With G0W0@PBE in VASP, the minimum direct gaps were calculated for 9 crystals that contain iodine, and the table collects the results. Structural relaxation had been carried out separately, with r2SCAN. Unlike the other columns, the mean atomic mass is fixed by the formula alone.

```
crystal          minimum direct gap (eV)  mean atomic mass (u)
NaI (rock salt)                     5.79                  74.9
RbI (CsCl type)                     5.70                 106.2
KI (CsCl type)                      5.68                  83.0
AgI (rock salt)                     3.32                 117.4
CsI (rock salt)                     6.15                 129.9
KI (rock salt)                      6.16                  83.0
InI (Cmcm)                          2.08                 120.9
LiI (rock salt)                     6.08                  66.9
RbI (rock salt)                     6.08                 106.2
```

Of the crystals listed, KI (rock salt) has the largest minimum direct gap, at 6.16 eV, and InI the smallest minimum direct gap, at 2.08 eV. No evident pattern links the minimum direct gap to the mean atomic mass among these crystals. In the series LiI 6.08 eV, NaI 5.79 eV, KI (rock salt) 6.16 eV, RbI (rock salt) 6.08 eV, CsI 6.15 eV, one element descends its group while the minimum direct gap changes direction along the way.